### Calculated entropy at 298 K, elastic constant C11, mean nearest-neighbour distance and elastic constant C13 of crystals that contain phosphorus

Each of the 12 crystals that contain phosphorus below was calculated with PET-OMAD-S in UPET, and the table gives the resulting entropy at 298 K, elastic constant C11, mean nearest-neighbour distance and elastic constant C13.

```
crystal           entropy at 298 K (J/(K·mol of atoms))  C11 (GPa)  mean nearest-neighbour distance (Å)  C13 (GPa)
Li3P (P6_3/mmc)                                      20       98.8                                 2.46       1.81
KMgP (P4/nmm)                                        31       71.7                                 2.88      17.46
NaZnP (P4/nmm)                                       32      105.5                                 2.64      23.27
Ga2SbP (P-4m2)                                       33      115.8                                 2.46      45.73
Ga4AsP3 (P-4m2)                                      29      140.4                                 2.37      54.79
Ga3P2N (P3m1)                                        25      160.6                                 2.15      55.19
GaAlP2 (I-42d)                                       24      119.9                                 2.36      61.05
AlB3P4 (P3m1)                                        15      226.7                                 2.02      61.14
AlBP2 (P-4m2)                                        17      193.1                                 2.11      79.09
ScPO4 (I4_1/amd)                                     14      274.5                                 1.65     114.02
VP (NiAs type)                                       19      238.3                                 2.37     141.49
CuPN2 (I-42d)                                        16      299.8                                 1.76     174.73
```

The elastic constant C13 is highest for CuPN2 (174.73 GPa) and lowest for Li3P (1.81 GPa). On the whole, the elastic constant C13 rises with the elastic constant C11: where the elastic constant C11 is higher, the elastic constant C13 tends to be higher too. One case against the tendency: Li3P has an elastic constant C11 of 98.8 GPa and KMgP one of 71.7 GPa, but the elastic constant C13 of Li3P (1.81 GPa) is lower than that of KMgP (17.46 GPa).